# Degree of spin polarisation near the Fermi level, net spin moment per atom and density of states near the Fermi level of crystals that contain cobalt

Using GPAW 26.7.0 and MS2, the degree of spin polarisation near the Fermi level, net spin moment per atom and density of states near the Fermi level were calculated for 16 crystals that contain cobalt. The results are tabulated below. All calculations start from structures relaxed with PBEsol.

| crystal | structure | degree of spin polarisation (%) | net moment per atom (μB) | DOS within 0.2 eV of the Fermi level (states/eV per atom) |
|---|---|---|---|---|
| Sr2CoTeO6 | I4/m | 99.91 | 0.30 | 0.5 |
| FeCo2 | P-3m1 | 53.23 | 1.99 | 0.7 |
| CoNiCu2 | Pmmm | 51.67 | 0.62 | 0.6 |
| CoNi3 | Cmmm | 9.82 | 0.95 | 0.3 |
| CoNi3 | Cu3Au type | 50.83 | 1.00 | 0.6 |
| AlCo | R-3m | 40.23 | 0.65 | 0.6 |
| CoNiCu2 | P4mm | 45.31 | 0.55 | 0.6 |
| CoMoSi | half-Heusler | 64.24 | 0.25 | 1.1 |
| CoSi | CsCl type | 9.05 | 0.46 | 0.2 |
| CaCo2As2 | I4/mmm | 24.42 | 0.26 | 0.5 |
| CoCu3 | Cmmm | 26.22 | 0.46 | 0.4 |
| CoPt | P4/mmm | 44.13 | 1.10 | 0.7 |
| CoCu2Pt | Pmmm | 32.42 | 0.58 | 0.4 |
| FeCo2Pd | P4/mmm | 52.98 | 1.65 | 0.6 |
| GaCo2Re | Heusler | 61.43 | 0.95 | 0.4 |
| MnGaCo2 | Heusler | 82.77 | 1.01 | 0.4 |

Of all entries, FeCo2 shows the largest net spin moment per atom (1.99 μB). At the other end stands CoMoSi, with 0.25 μB. The net spin moments per atom and densities of states near the Fermi level listed here do not follow each other in any evident way.